Calculated defect formation energy and maximum gap near the Fermi level of point defects in crystals that contain arsenic

Here are 8 point defects in crystals that contain arsenic with their defect formation energy and maximum gap near the Fermi level. Every value was computed with PBEsol, and the runs were done in CP2K 2026.2.

\begin{tabular}{lrrrr}
\hline
crystal & crystal structure & defect & defect formation energy (eV) & max. gap near the Fermi level (eV) \\
\hline
Al2GaAs3 & P3m1 & Al vacancy (site 2 of 2), cell of 23 atoms & 3.405 & 0.8 \\
LiAsSe2 & C2/m & Li vacancy, cell of 31 atoms & 2.901 & 0.2 \\
AlGa4As4P & Cm & Ga vacancy (site 4 of 4), cell of 29 atoms & 3.504 & 0.9 \\
Al6GaAs6P & Cm & P-on-As antisite (site 6 of 6), cell of 28 atoms & -0.240 & 1.4 \\
B6As & R-3m & As vacancy, cell of 55 atoms & 5.565 & 0.9 \\
Al2AsP & R3m & P-on-Al antisite (next to 1 As and 3 P), cell of 28 atoms & 2.770 & 0.7 \\
Al3Ga2InAs6 & Cm & In-on-Al antisite (site 3 of 3), cell of 24 atoms & 0.608 & 0.5 \\
KSnAs & P6\_3mc & K vacancy, cell of 23 atoms & 1.685 & 0.3 \\
\hline
\end{tabular}

We see no clear connection between the maximum gap near the Fermi level and the defect formation energy across these crystals. The As vacancy in B6As stands out with the highest defect formation energy in the table (5.565 eV), and the P-on-As antisite in Al6GaAs6P has the lowest defect formation energy (-0.240 eV).

The energies below are for neutral defects, taking the pure elements as the source and sink of atoms.